# Computed density and volume per atom of crystals that contain iodine

For 11 crystals that contain iodine, the density and volume per atom were calculated with MACE-MPA-0 using MACE 0.3.16, and the results are collected in the table.

```
crystal         structure  density (g/cm³)  volume per atom (Å³)
Li12IBr2Cl9          C2/m             2.54                 18.73
CsKINO8             I-4m2             2.94                 20.75
Ba2MgI2Cl4         I4/mmm             3.37                 37.98
Rb6IClO2           P4/mmm             3.41                 34.39
BaICl        half-Heusler             4.01                 41.38
Rb2SnI6            P2_1/c             4.18                 46.36
CsI             CsCl type             4.22                 51.16
Ni2PI              Pmn2_1             6.02                 18.98
TlI             CsCl type             6.95                 39.57
PrBi2IO4           P4/mmm             7.92                 19.66
NiPtAsI              P3m1             9.51                 19.89
```

The highest density in the table was found for NiPtAsI (9.51 g/cm³), the lowest density for Li12IBr2Cl9 (2.54 g/cm³). In this table, the volume per atom and the density showed no clear relation. Density was obtained as the mean atomic mass divided by the volume per atom. With the mass in u and the volume in Å³, the quotient was multiplied by 1.6605 to give g/cm³.